### Maximum gap near the Fermi level and distance to the site's neighbours of aluminium-doped crystals

The table below lists the maximum gap near the Fermi level and distance to the site's neighbours of 14 aluminium-doped crystals, calculated with GFN1-xTB in tblite.

```
crystal,crystal structure,defect,max. gap near the Fermi level (eV),mean distance to neighbours (Å)
C,diamond,"Al-doped, cell of 54 atoms",5.057,1.7823
Si5SnC6,Cm,"Al-doped, cell of 24 atoms",2.629,2.0345
BN,–,"Al-doped, sheet, cell of 32 atoms",2.438,1.7763
SiC,wurtzite,"Al-doped, −0.75% biaxial strain in the (0001) plane, cell of 36 atoms",2.207,2.0413
Si7SnC8,F-43m,"Al-doped, cell of 32 atoms",1.897,2.1013
Si4SnC5,Cm,"Al-doped, cell of 30 atoms",1.844,2.0507
B3PN2,Cm,"Al-doped, cell of 36 atoms",1.464,1.7631
SiC5,P3m1,"Al-doped, +0.75% biaxial strain in the (0001) plane, cell of 54 atoms",1.360,1.8935
BP,–,"Al-doped, sheet, cell of 32 atoms",1.145,2.2528
BAs,–,"Al-doped, sheet, cell of 32 atoms",0.753,2.3146
MoSeS,P-6m2,"Al-doped, cell of 24 atoms",0.372,2.4179
Si7Ge8Sn,Cm,"Al-doped, cell of 32 atoms",0.253,2.4901
Si7Ge3,Cm,"Al-doped, cell of 30 atoms",0.234,2.4816
Si5Ge3,Cm,"Al-doped, cell of 32 atoms",0.200,2.4902
```

On the whole, the maximum gap near the Fermi level runs against the distance to the site's neighbours. Where the distance to the site's neighbours is larger, the maximum gap near the Fermi level is usually smaller. Among the crystals that break the pattern are Al-doped Si5SnC6 and Al-doped B3PN2, where a larger distance to the site's neighbours for Al-doped Si5SnC6 (2.0345 Å against 1.7631 Å) goes with a larger maximum gap near the Fermi level (2.629 eV against 1.464 eV). No crystal here exceeds Al-doped C in maximum gap near the Fermi level, and none falls below Al-doped Si5Ge3, whose value of 0.200 eV compares with 5.057 eV for Al-doped C.